## Lattice parameter a, density of states near the Fermi level and maximum zone-centre phonon frequency without LO shift across crystals of the CsCl type

The lattice parameter a, density of states near the Fermi level and maximum zone-centre phonon frequency without LO shift below are computed values. We got them with RPBE in VASP, for 9 crystals of the CsCl type.

| crystal | a (Å) | DOS within 0.2 eV of the Fermi level (states/eV per atom) | max. phonon at Γ, no LO shift (cm⁻¹) |
|---|---|---|---|
| CaCd | 3.92 | 0.71 | 131 |
| MnZn | 3.05 | 0.68 | 216 |
| CoB | 2.49 | 0.45 | 334 |
| AlCo | 2.87 | 0.45 | 320 |
| ZrRu | 3.29 | 0.32 | 176 |
| ZnCu | 3.01 | 0.26 | 185 |
| ZnAu | 3.22 | 0.25 | 121 |
| ZrOs | 3.30 | 0.20 | 174 |
| RuSi | 2.95 | 0.13 | 216 |

Put the maximum zone-centre phonon frequency without LO shift next to the lattice parameter a. Mostly, when one goes up, the other goes down. Here's an exception. The maximum zone-centre phonon frequency without LO shift of ZrOs, 174 cm⁻¹, is higher than the 121 cm⁻¹ of ZnAu. Even so, the lattice parameter a of ZrOs is larger: 3.30 Å, where ZnAu has 3.22 Å. The maximum zone-centre phonon frequency without LO shift runs from 121 cm⁻¹ for ZnAu up to 334 cm⁻¹ for CoB.